# Results for crystals of space group C2/m: density, band gap and volume per atom

The table lists the density, band gap and volume per atom of 8 crystals of space group C2/m, calculated with HSE06 in the unnamed code. Only the mean atomic mass comes from the formula. It is not an outcome of the calculations.

```
crystal     mean atomic mass (u)  density (g/cm³)  band gap (eV)  volume per atom (Å³)
Sc2Se3                        65            4.466           1.57                24.302
Sc2S3                         37            2.900           2.07                21.315
Co2NiCuSn4                    89            8.685           0.00                17.087
TaPt5                        193           20.791           0.00                15.393
LaYO3                         55            6.112           5.48                14.987
YSc2Cu3O6                     39            4.738           3.67                13.595
Y3Sc2GaN6                     43            5.559           1.46                12.704
Sc2O3                         28            3.817           5.59                12.000
```

As a tendency, the mean atomic mass is higher in those crystals whose density is higher. Compare Y3Sc2GaN6 and Sc2Se3: the first has the higher density, 5.559 g/cm³ against 4.466 g/cm³, but its mean atomic mass is lower, 43 u against 65 u. In Sc2Se3 the atoms weigh more on average than in Y3Sc2GaN6, yet Sc2Se3 is less dense. The reason is the larger volume per atom, 24.302 Å³ as against 12.704 Å³. For Sc2O3 3.817 g/cm³, Sc2S3 2.900 g/cm³, Sc2Se3 4.466 g/cm³, the density does not move steadily up or down as the changing element descends the group. Calculations of this kind do not show whether all of these crystals can be made, and some of them exist only on paper.